### Crystals that contain tin and their calculated volume per atom, minimum direct gap and density

Below are calculated values of the volume per atom, minimum direct gap and density for 16 crystals that contain tin, obtained with SCAN in VASP. The column of mean atomic masses is derived from the formulas, not from the calculations.

```
crystal            structure  volume per atom (Å³)  minimum direct gap (eV)  density (g/cm³)  mean atomic mass (u)
LuAuSn          half-Heusler                  23.3                      1.1           11.648                 163.5
SnPbTe2                 R-3m                  33.1                      0.4            7.285                 145.3
MgHfZnSnO6                R3                  11.2                      3.9            7.148                  48.3
Ba2ZrSnO6             P4/mmm                  14.5                      3.3            6.663                  58.1
Ba2TiSnO6              Fm-3m                  13.4                      3.4            6.660                  53.7
SrSnO3      cubic perovskite                  13.4                      3.0            6.315                  50.9
BaZr2SnO6               Amm2                  14.7                      3.8            6.032                  53.4
KYSn2O6                Fm-3m                  13.0                      2.4            5.895                  46.1
ZnBeSn2As4             I-42m                  23.6                      0.4            5.371                  76.4
CaSnO3      cubic perovskite                  12.9                      3.6            5.315                  41.4
CsSnI3      cubic perovskite                  48.2                      0.4            4.357                 126.5
SnS2                   Fd-3m                  23.6                      1.6            4.293                  60.9
Si4SnC5                 P3m1                  11.4                      2.7            4.243                  29.1
Si5GeSn2                Cmm2                  23.5                      0.4            3.978                  56.3
Si7Sn                  P-4m2                  21.5                      0.6            3.038                  39.4
Si9Sn                     Cm                  21.2                      0.7            2.907                  37.1
```

The volume per atom tends to run against the minimum direct gap, being smaller for most crystals whose minimum direct gap is larger. BaZr2SnO6 and Si4SnC5 go against this tendency: with a minimum direct gap of 3.8 eV, BaZr2SnO6 exceeds Si4SnC5 (2.7 eV) in this respect, yet its volume per atom, 14.7 Å³, is larger than that of Si4SnC5, 11.4 Å³. Ba2ZrSnO6 likewise breaks the pattern when set beside KYSn2O6. With 3.3 eV, its minimum direct gap is larger than the 2.4 eV of KYSn2O6, but its volume per atom (14.5 Å³) is larger than that of KYSn2O6 (13.0 Å³). Averaged over the 7 crystals that contain oxygen, the volume per atom is 13.3 Å³, whereas the remaining crystals average 25.5 Å³.

Calculations of this kind leave open whether every crystal here can be made, and some of them exist only on paper.